### Exercise: comparing lattice parameter b and lattice parameter c across crystals of space group Amm2 that contain oxygen

In this exercise we look at 8 crystals of space group Amm2 that contain oxygen. For each one, the lattice parameter b and lattice parameter c were calculated with MS2, using VASP 6.6.1.

| crystal | b (Å) | c (Å) |
|---|---|---|
| ScNbPb2O6 | 5.83 | 5.94 |
| Sr2TiPbO6 | 5.85 | 5.88 |
| KNbO3 | 5.74 | 5.76 |
| TiGeO3 | 5.50 | 5.74 |
| TiSnO3 | 5.58 | 5.72 |
| BaTiO3 | 5.66 | 5.67 |
| PbTiO3 | 5.55 | 5.60 |
| CaTiO3 | 5.46 | 5.50 |

Now compare lattice parameter c with lattice parameter b. On the whole, the crystals with a larger lattice parameter c are also the ones whose lattice parameter b is larger. An exception appears with TiGeO3 and BaTiO3. Although TiGeO3 has the larger lattice parameter c (5.74 Å against 5.67 Å), its lattice parameter b of 5.50 Å is smaller than the 5.66 Å of BaTiO3.